This table gives the volume per atom and band gap of 8 crystals that contain bismuth as calculated with r2SCAN+D3(BJ) in the unnamed code. The column of mean atomic mass comes from the formula, not from the calculations.

```
crystal     structure  mean atomic mass (u)  volume per atom (Å³)  band gap (eV)
Bi8Te9           R-3m                   166                34.959          0.000
BaAgBi       P6_3/mmc                   151                32.669          0.000
Bi4Sb2Te9        C2/m                   149                34.455          0.604
Bi2TeSeS          R3m                   131                29.822          1.226
Bi3SbSe4S2         Pm                   113                27.610          0.510
AlInBiAs          R3m                   106                29.772          0.000
Al4BiSb3         I4mm                    85                28.047          0.000
LiBiO2          P-6m2                    62                15.317          1.365
```

As a rule, where the mean atomic mass is higher, the volume per atom is larger too. BaAgBi and Bi4Sb2Te9 go against this tendency: BaAgBi has the higher mean atomic mass (151 u against 149 u), yet its volume per atom is smaller, 32.669 Å³ against 34.455 Å³. The largest volume per atom in this set belongs to Bi8Te9 (34.959 Å³) and the smallest to LiBiO2 (15.317 Å³).